The table below lists the mean nearest-neighbour distance, band gap and effective electron mass of 11 crystals of space group Cm, which I calculated with LDA in VASP.

```
crystal     mean nearest-neighbour distance (Å)  band gap (eV)  electron mass (mₑ)
Cd6Te3SeS2                                 2.59            0.4               0.061
Mg4TeSe3                                   2.57            1.9               0.189
AlGa2In3P6                                 2.38            1.0               0.117
ZnPb2SeS2                                  2.48            0.5               0.200
Y3Ga2In3N8                                 2.23            1.1               0.169
ScGa2PO7                                   1.71            4.1               0.465
Ga2Cd3SiO8                                 1.92            0.8               0.202
Mg2Zn3CdO6                                 1.97            1.0               0.206
La3ScO6                                    2.21            3.5               2.385
AlB5N6                                     1.57            4.4               0.568
AlGaIn2O6                                  1.91            1.9               0.236
```

AlB5N6 has the largest band gap in the table, at 4.4 eV, while the smallest band gap, 0.4 eV, belongs to Cd6Te3SeS2. There is a general tendency for the effective electron mass to be larger when the band gap is larger. The tendency does not hold for Mg4TeSe3 and Mg2Zn3CdO6. The band gap of Mg4TeSe3 is larger (1.9 eV, against 1.0 eV for Mg2Zn3CdO6). Its effective electron mass is smaller (0.189 mₑ, against 0.206 mₑ). Of the crystals in the table, 3 contain cadmium. Their mean band gap is 0.7 eV, while that of the others is 2.3 eV.